Table contents: maximum gap near the Fermi level and outward shift of the neighbours of 11 point defects in crystals that contain indium, from PBE calculations performed with Quantum ESPRESSO 7.5.

```
crystal      crystal structure                                                                          defect  max. gap near the Fermi level (eV)  mean outward shift of neighbours (Å)
Sc2Al3In3N8                 Cm                               In-on-Al antisite (site 3 of 3), cell of 32 atoms                               1.529                                  0.20
Al2GaInO6                   Cm                               In-on-Al antisite (6-fold site), cell of 30 atoms                               2.554                                  0.18
GaIn2BiO6                   R3                               Bi-on-In antisite (site 1 of 2), cell of 30 atoms                               1.853                                  0.14
GaInAsP                    R3m  In-on-As antisite, −0.75% biaxial strain in the (0001) plane, cell of 28 atoms                               0.359                                  0.12
YSc2In2N5                  R3m                             N vacancy (next to 3 In and 3 Sc), cell of 29 atoms                               0.333                                  0.07
YScIn2N4                  R-3m                                              Y-on-Sc antisite, cell of 32 atoms                               1.761                                  0.06
ScInN2                    C2/m                             N vacancy (next to 3 In and 3 Sc), cell of 23 atoms                               0.614                                  0.03
GaInN2                  Pmc2_1                                       N vacancy (site 2 of 2), cell of 31 atoms                               1.489                                  0.00
GaIn5N6                   P3m1                                       N vacancy (site 1 of 6), cell of 35 atoms                               0.225                                 -0.04
Al2GaInN4                   Cm                                       N vacancy (site 8 of 8), cell of 31 atoms                               1.992                                 -0.05
AlInO3                     R32                                       O vacancy (4-fold site), cell of 39 atoms                               2.074                                 -0.09
```

The outward shift of the neighbours ranges from -0.09 Å for the O vacancy in AlInO3 to 0.20 Å for the In-on-Al antisite in Sc2Al3In3N8. The data give no consistent trend linking maximum gap near the Fermi level to outward shift of the neighbours.